# Films with (100) faces and their density of states near the Fermi level, mean nearest-neighbour distance and work function

Each row is one of 8 films with (100) faces. The columns give the density of states near the Fermi level, mean nearest-neighbour distance and work function. These are calculated values (optB88-vdW, CP2K 2026.2).

| crystal | crystal structure | film | DOS within 0.2 eV of the Fermi level (states/eV per atom) | mean nearest-neighbour distance (Å) | work function (eV) |
|---|---|---|---|---|---|
| ScHf3Si4(100) | – | 14 Å, Sc at the surface | 0.49 | 2.565 | 2.6 |
| HfSi(100) | – | 14 Å, Hf at the surface | 0.61 | 2.559 | 3.2 |
| Sr2Pb3(100) | P4/mbm | 16.9 Å | 0.58 | 3.301 | 3.3 |
| Zr2Ni5Pd5Si5Ge3(100) | – | 8 Å, Zr at the surface | 0.32 | 2.396 | 4.1 |
| Ta2Ni5Pd5Si5Ge3(100) | – | 8 Å, Ta at the surface | 0.51 | 2.386 | 4.5 |
| NiPdSiGe(100) | – | 8 Å, Ge at the surface | 0.44 | 2.365 | 4.6 |
| PtIrSi2(100) | – | 7 Å, Ir at the surface | 0.53 | 2.371 | 5.1 |
| NiCu5(100) | C2/m | 6.1 Å | 0.45 | 2.517 | 5.2 |

The mean nearest-neighbour distance spans from 2.365 Å for NiPdSiGe(100) to 3.301 Å for Sr2Pb3(100). As a rule, a larger work function comes with a smaller mean nearest-neighbour distance. There may be exceptions. Take NiCu5(100) and Ta2Ni5Pd5Si5Ge3(100). The work function of NiCu5(100) is larger (5.2 eV vs. 4.5 eV), but its mean nearest-neighbour distance is larger (2.517 Å vs. 2.386 Å). This goes against the trend.